We calculate the densities of states near the Fermi level of 11 crystals of three elements with LDA (VWN), running FLEUR MaX-R8.1, and collect the results in this table. The crystal structures come from an earlier relaxation with PBE. The mean atomic mass does not come from the calculations. It follows directly from the formula.

| crystal | mean atomic mass (u) | DOS within 0.2 eV of the Fermi level (states/eV per atom) |
|---|---|---|
| CoNiPd (P-6m2) | 75 | 1.4 |
| NbGeO4 (R-3m) | 38 | 0.3 |
| Ta6GaPb (Pm-3) | 170 | 1.4 |
| In2Ag2Bi (P3m1) | 131 | 0.4 |
| CrMoN2 (P4/mmm) | 44 | 0.8 |
| ZrHfN2 (P4/mmm) | 74 | 0.3 |
| MnGaNi2 (Heusler) | 61 | 0.7 |
| NiCu2Ag (F-43m) | 73 | 0.5 |
| TiNbSi2 (Immm) | 49 | 0.5 |
| MnFeNi2 (Pmmm) | 57 | 1.1 |
| Zn3Pt4Ge3 (P2/m) | 119 | 0.3 |

Knowing the density of states near the Fermi level of a crystal here tells little about its mean atomic mass.